For 6 sheets that contain scandium, the table shows the minimum direct gap, energy above the bulk and mean nearest-neighbour distance. These were obtained from LDA calculations in SIESTA.

| crystal | form | minimum direct gap (eV) | energy above the bulk (J/m²) | mean nearest-neighbour distance (Å) |
|---|---|---|---|---|
| ScNbBr2N2 | single layer | 0.696 | 0.266 | 2.2356 |
| ScGe2SbSe5 | single layer | 0.808 | 0.385 | 2.7334 |
| ScSbTe2S | single layer | 0.843 | 0.532 | 2.8202 |
| Sc2Te3 | 3 layers | 0.895 | 0.266 | 2.8348 |
| ScSbTe2Se | single layer | 1.064 | 0.483 | 2.8612 |
| ScGeBiTe4 | single layer | 0.944 | 0.382 | 2.9307 |

The mean nearest-neighbour distance of ScGeBiTe4 is 2.9307 Å, the largest in the table. The mean nearest-neighbour distance of ScNbBr2N2 is 2.2356 Å, the smallest. Crystals with a larger minimum direct gap mostly have a larger mean nearest-neighbour distance as well. There are exceptions. ScSbTe2Se and ScGeBiTe4 go against this tendency. The minimum direct gap of ScSbTe2Se is larger, 1.064 eV against 0.944 eV. Yet its mean nearest-neighbour distance is smaller, 2.8612 Å against 2.9307 Å.